**Lithium interstitials: maximum gap near the Fermi level and maximum shift of a host atom**

This table holds calculated values of the maximum gap near the Fermi level and maximum shift of a host atom for 8 lithium interstitials. The calculations were done in tblite at the GFN1-xTB level.

| crystal | crystal structure | defect | max. gap near the Fermi level (eV) | max. shift of a host atom (Å) |
|---|---|---|---|---|
| BP | Imm2 | Li interstitial, −1.2% biaxial strain in the (110) plane, cell of 33 atoms | 1.713 | 0.076 |
| WS2 | P6_3/mmc | Li interstitial, cell of 25 atoms | 1.244 | 0.953 |
| GeC7 | P-43m | Li interstitial, cell of 65 atoms | 4.251 | 0.177 |
| SiC | wurtzite | Li interstitial, +1.5% biaxial strain in the (0001) plane, cell of 37 atoms | 2.494 | 0.086 |
| MoS2 | P6_3/mmc | Li interstitial, cell of 25 atoms | 0.915 | 0.976 |
| WSe2 | P6_3/mmc | Li interstitial, +1% biaxial strain in the (0001) plane, cell of 25 atoms | 0.756 | 0.141 |
| Si4Ge5Sn | Cm | Li interstitial, cell of 31 atoms | 0.321 | 0.081 |
| BN | wurtzite | Li interstitial, +1.5% biaxial strain in the (0001) plane, cell of 49 atoms | 5.447 | 0.228 |

We find no clear connection between the maximum gap near the Fermi level and the maximum shift of a host atom in these crystals.